Results for fluorine interstitials: maximum shift of a host atom and maximum gap near the Fermi level

We calculate maximum shift of a host atom and maximum gap near the Fermi level for 6 fluorine interstitials with r2SCAN, running the unnamed code, and list the results below.

| crystal | crystal structure | defect | max. shift of a host atom (Å) | max. gap near the Fermi level (eV) |
|---|---|---|---|---|
| SiGeO4 | C2 | F interstitial, cell of 37 atoms | 0.47 | 3.858 |
| PbSe | rock salt | F interstitial, cell of 33 atoms | 0.28 | 0.716 |
| ZrVF6 | Fm-3m | F interstitial, cell of 33 atoms | 0.48 | 1.868 |
| GeBi2O5 | Cmc2_1 | F interstitial, cell of 33 atoms | 0.86 | 2.691 |
| Ga7Sb4As3 | Cm | F interstitial, cell of 29 atoms | 0.31 | 0.285 |
| BaLiF3 | cubic perovskite | F interstitial, cell of 41 atoms | 0.56 | 5.257 |

- The table shows the maximum gap near the Fermi level mostly following the maximum shift of a host atom: larger maximum shift of a host atom, larger maximum gap near the Fermi level.
- The F interstitial in ZrVF6 and the F interstitial in SiGeO4 do not fit the tendency. With the larger maximum shift of a host atom (0.48 Å against 0.47 Å), the F interstitial in ZrVF6 still has the smaller maximum gap near the Fermi level (1.868 eV against 3.858 eV).
- Among these crystals, the F interstitial in BaLiF3 shows the largest maximum gap near the Fermi level (5.257 eV), while the F interstitial in Ga7Sb4As3 shows the smallest (0.285 eV).